The table lists the Young's modulus, mean nearest-neighbour distance and density of 15 crystals of four elements, which we calculate with PET-OMat-S+D3(BJ) in UPET.

```
crystal	structure	Young's modulus (GPa)	mean nearest-neighbour distance (Å)	density (g/cm³)
GaInCu2O4	R-3m	102	1.910	6.24
Sc2Al2InN5	R-3m	357	2.146	5.30
InSb3Te3Se3	R3m	40	2.908	6.39
ZrSnN2Cl2	C2/m	44	2.312	4.90
Li2ZrWO6	R3	192	1.959	5.91
Al2Ga5InSb8	Cm	67	2.667	5.22
ZrHfSn2Se8	C2	24	2.542	5.29
AlB5As3N3	C2	81	1.637	2.95
ZnGa4CdSe8	C2	58	2.450	5.24
W4TeSe6S	Cm	88	2.519	9.33
Bi4AsTe4Br	C2/m	46	3.037	7.79
Al3Ga4InN8	R-3m	352	2.088	6.41
WMoTe2Se2	Pmn2_1	76	2.611	8.35
Mg4Zn4TeSe7	Pm	49	2.507	4.31
SiGeSnN4	Pm	160	1.832	5.12
```

The Young's modulus and the mean nearest-neighbour distance tend to run in opposite directions: where the Young's modulus is higher, the mean nearest-neighbour distance is usually smaller. Sc2Al2InN5 departs from this tendency. Its Young's modulus is higher than that of AlB5As3N3 (357 GPa against 81 GPa), but its mean nearest-neighbour distance is larger (2.146 Å against 1.637 Å). Averaging over the 4 crystals that contain aluminium, we obtain a Young's modulus of 214 GPa. The remaining crystals average 80 GPa.